# Crystals that contain hafnium: net spin moment per atom and density of states near the Fermi level

The table lists the net spin moment per atom and density of states near the Fermi level of 10 crystals that contain hafnium, calculated with rSCAN in VASP 6.6.1. All calculations use crystal structures relaxed previously with PBEsol. No calculation is needed for the mean atomic mass, which follows from the formula.

| crystal | structure | mean atomic mass (u) | net moment per atom (μB) | DOS within 0.2 eV of the Fermi level (states/eV per atom) |
|---|---|---|---|---|
| HfCo2Sn | Heusler | 103.8 | 0.5 | 0.18 |
| Hf2Cr3N5 | I4/mmm | 58.3 | 0.9 | 0.23 |
| HfCrCN | R3m | 64.1 | 0.7 | 0.28 |
| HfTiCrN3 | Imm2 | 53.4 | 0.4 | 0.30 |
| Zr2HfVN4 | Pmm2 | 58.5 | 0.3 | 0.34 |
| HfCrNO | R3m | 65.1 | 0.3 | 0.37 |
| HfTi2CrN4 | Pmmm | 47.8 | 0.3 | 0.39 |
| HfFeNO | R3m | 66.1 | 0.8 | 0.45 |
| HfRuN2 | P4/mmm | 76.9 | 0.1 | 0.49 |
| Hf3Co3SiGe2 | P-62m | 98.4 | 0.2 | 0.51 |

At 0.9 μB, the net spin moment per atom of Hf2Cr3N5 is the largest in the table. The smallest is that of HfRuN2, at 0.1 μB. Crystals with a larger net spin moment per atom mostly have a lower density of states near the Fermi level. HfFeNO departs from this pattern relative to HfTiCrN3. Its net spin moment per atom is larger, 0.8 μB against 0.4 μB, while its density of states near the Fermi level is higher, 0.45 states/eV per atom against 0.30 states/eV per atom.